## Crystals of space group Pmm2: longitudinal speed of sound, Poisson's ratio, transverse speed of sound and effective electron mass

Below are the longitudinal speed of sound, Poisson's ratio, transverse speed of sound and effective electron mass of 7 crystals of space group Pmm2. The values are results of r2SCAN calculations carried out with VASP.

| crystal | longitudinal speed of sound (km/s) | Poisson's ratio | transverse speed of sound (km/s) | electron mass (mₑ) |
|---|---|---|---|---|
| GaInAsP | 5.0 | 0.26 | 2.825 | 0.06 |
| AlGaIn2Sb2As2 | 4.3 | 0.27 | 2.429 | 0.03 |
| Al4As3P | 6.5 | 0.25 | 3.719 | 0.30 |
| Ga4SbAs3 | 4.8 | 0.23 | 2.860 | 0.04 |
| Al4SbAs3 | 5.7 | 0.25 | 3.271 | 0.25 |
| AlGaIn2Sb4 | 4.0 | 0.27 | 2.262 | 0.03 |
| Al4SbAs2P | 6.0 | 0.25 | 3.460 | 0.29 |

The effective electron mass and the longitudinal speed of sound tend to increase together: crystals with a larger effective electron mass mostly have a higher longitudinal speed of sound.